Calculated density, formation energy and volume per atom of crystals that contain manganese

UPET 0.3.1 calculations with PET-OMat-S gave the density, formation energy and volume per atom of the 8 crystals that contain manganese tabulated below. The mean atomic mass is not calculated but follows from the formula.

| crystal | density (g/cm³) | mean atomic mass (u) | formation energy (eV/atom) | volume per atom (Å³) |
|---|---|---|---|---|
| Mn6NiPt5 (Pmmm) | 13.0 | 114 | -0.314 | 14.57 |
| Mn3FeNi3Pt (P-4m2) | 10.0 | 74 | -0.078 | 12.28 |
| MnCo (Pmmn) | 9.2 | 57 | 0.051 | 10.30 |
| MnPd (P4/mmm) | 8.8 | 81 | -0.213 | 15.18 |
| Mn2GaCo (F-43m) | 8.3 | 60 | -0.147 | 11.99 |
| MnFeB (Ima2) | 7.6 | 41 | -0.338 | 8.83 |
| MnS (R-3m) | 4.7 | 43 | -0.525 | 15.38 |
| SrMn2Si2 (P4mm) | 3.7 | 51 | -0.074 | 22.76 |

Mn6NiPt5 has the highest density in the table (13.0 g/cm³), SrMn2Si2 the lowest density (3.7 g/cm³). As a rule, the density is higher where the mean atomic mass is higher. Against this, SrMn2Si2 has a higher mean atomic mass than MnFeB (51 u against 41 u) but a lower density (3.7 g/cm³ against 7.6 g/cm³). More room per atom makes SrMn2Si2 the less dense crystal: 22.76 Å³, compared with 8.83 Å³ for MnFeB. This more than offsets its heavier atoms.